For 17 crystals of space group Pm we have calculated the formation energy, volume per atom, density and minimum direct gap with PBEsol, using Quantum ESPRESSO, and the results are collected in the following table.

```
crystal        formation energy (eV/atom)  volume per atom (Å³)  density (g/cm³)  minimum direct gap (eV)
LaScInBiO6                          -2.36                  14.6             6.86                    2.053
TaSbO5                              -2.05                  13.7             6.61                    1.972
LaYScBiO6                           -2.83                  15.1             6.35                    1.992
Ba2Sc4ZrHfO12                       -3.40                  12.5             6.09                    3.623
ZnCd3Te4                            -0.36                  32.7             5.80                    0.693
MgCd3Te2Se2                         -0.57                  30.9             5.21                    0.415
ZnAl2GeN4                           -0.86                  10.9             4.70                    1.516
Al2GaInSe6                          -0.62                  25.8             4.59                    0.759
Be3CdO4                             -2.17                   9.5             4.47                    1.721
Mg2ZnCdSe4                          -0.90                  25.6             4.39                    1.321
NbVO5                               -2.46                  12.2             4.35                    1.412
HfTi2GeO8                           -2.80                  17.2             3.81                    3.524
Al2Ga2AsP3                          -0.46                  20.9             3.59                    1.273
Al3BN4                              -1.26                   9.3             3.31                    4.251
Al2GaInS6                           -0.80                  22.7             3.15                    1.407
Na2TeH2O                            -0.85                  17.6             3.02                    1.452
MgBe3O4                             -2.68                   8.0             2.98                    5.493
```

The table suggests that the minimum direct gap generally runs against the formation energy: crystals whose formation energy is higher mostly have a minimum direct gap that is smaller. Looking closely, Al3BN4 and LaYScBiO6 do not fit the pattern. The formation energy is -1.26 eV/atom for Al3BN4 and -2.83 eV/atom for LaYScBiO6, while the minimum direct gap is 4.251 eV for Al3BN4 and 1.992 eV for LaYScBiO6, so the minimum direct gap of Al3BN4 is larger.